Crystals that contain indium: volume per atom and density

For this part of the report, 9 crystals that contain indium were calculated with SevenNet-0 in SevenNet, and their volume per atom and density are given in the table. Unlike the other columns, the mean atomic mass did not come from the calculations, since it follows from the formula alone.

| crystal | mean atomic mass (u) | volume per atom (Å³) | density (g/cm³) |
|---|---|---|---|
| GaInTe3 (P6_3/mmc) | 113 | 32.98 | 5.7 |
| In2Ag4BrCl5 (P3m1) | 77 | 32.19 | 3.9 |
| YInN2 (C2/m) | 58 | 13.99 | 6.9 |
| In2O3 (P-3m1) | 56 | 13.17 | 7.0 |
| AlGa2InP4 (Cm) | 51 | 22.15 | 3.8 |
| YSc2In2N5 (Imm2) | 48 | 12.82 | 6.2 |
| InFeO3 (R-3) | 44 | 11.94 | 6.1 |
| InAlN2 (C2/m) | 42 | 10.99 | 6.4 |
| Sc2InBN4 (Cmmm) | 34 | 10.70 | 5.3 |

- At the top end, the volume per atom of GaInTe3 was 32.98 Å³. At the bottom end was Sc2InBN4, with a volume per atom of 10.70 Å³.
- Crystals with a higher mean atomic mass tended to have a larger volume per atom as well.
- This did not hold for YInN2 and AlGa2InP4. The mean atomic mass of YInN2 was higher, 58 u against 51 u, yet its volume per atom was smaller, 13.99 Å³ against 22.15 Å³.
- The mean volume per atom was 12.12 Å³ for the 4 crystals that contain nitrogen and 22.49 Å³ for the remaining ones.